Below are 18 crystals of space group P-3m1. The columns give their c-axis thermal expansion coefficient at 300 K and maximum zone-centre phonon frequency without LO shift. These values come from PBEsol calculations in VASP.

| crystal | c-axis thermal expansion coefficient at 300 K (×10⁻⁶/K) | max. phonon at Γ, no LO shift (cm⁻¹) |
|---|---|---|
| CdPb2SeS2 | 25 | 237.9 |
| MgPb2SeS2 | 23 | 245.8 |
| Mg3As2 | 20 | 284.4 |
| Sn3TeSe2 | 19 | 151.6 |
| SnPb2S3 | 19 | 234.8 |
| SnPb2Se3 | 18 | 153.8 |
| SnPb2SeS2 | 17 | 222.9 |
| TiAl | 14 | 349.2 |
| AgPt | 13 | 186.3 |
| Sc2GaN3 | 10 | 647.0 |
| Al3Ni2 | 8 | 380.3 |
| Al2Ni | 8 | 361.0 |
| Sc2AlN3 | 8 | 698.0 |
| YSc2N3 | 8 | 614.9 |
| RhRu | 8 | 276.9 |
| Si3Ge | 3 | 491.4 |
| Cs2PtC2 | -7 | 1796.6 |
| Rb2PdC2 | -9 | 1823.0 |

The maximum zone-centre phonon frequency without LO shift mostly falls as the c-axis thermal expansion coefficient at 300 K grows. A few crystals may break this pattern. An exception: Mg3As2 has a c-axis thermal expansion coefficient at 300 K of 20 ×10⁻⁶/K, above the 13 ×10⁻⁶/K of AgPt. Its maximum zone-centre phonon frequency without LO shift, 284.4 cm⁻¹, is higher than the 186.3 cm⁻¹ of AgPt.

Whether each of these crystals can be made remains open. Such calculations do not answer it. Some exist only on paper.